**Lattice parameter a, density and lattice parameter b for crystals of space group P2/m**

Using UPET with PET-OMAD-S+D3(BJ), we calculated the lattice parameter a, density and lattice parameter b of 8 crystals of space group P2/m, and the results are collected in the table. Unlike the other columns, the mean atomic mass comes directly from the formula, not from calculation.

```
crystal      a (Å)  density (g/cm³)  mean atomic mass (u)   b (Å)
Al4Se3S3      6.11            3.909                  44.1  3.5272
LiGaSeS       6.10            4.637                  46.9  3.5726
ZrTiN2Cl2     5.96            4.347                  39.7  3.4533
Y2ScInN4      5.68            6.411                  49.2  3.3212
MgZnCl4       5.66            3.145                  38.6  3.5339
Y2ScGaN4      5.62            6.002                  43.6  3.2314
Y2Sc2AlInN6   5.60            5.790                  41.1  3.2453
Y2ScAlN4      5.57            5.397                  38.2  3.2099
```

LiGaSeS has the largest lattice parameter b in the table, at 3.5726 Å, and Y2ScAlN4 the smallest, at 3.2099 Å. Sorting by lattice parameter b shows a tendency: the larger the lattice parameter b, the larger the lattice parameter a, with some departures.

MgZnCl4 and ZrTiN2Cl2 run against this tendency: MgZnCl4 has the larger lattice parameter b of the two (3.5339 Å against 3.4533 Å), yet its lattice parameter a is smaller (5.66 Å against 5.96 Å). Crystals that contain yttrium, 4 in all, reach a mean lattice parameter b of 3.2519 Å. The remaining ones come to 3.5217 Å. Along the series Y2ScAlN4 3.2099 Å, Y2ScGaN4 3.2314 Å, Y2ScInN4 3.3212 Å, only one element changes, moving down its group, and the lattice parameter b rises at each step.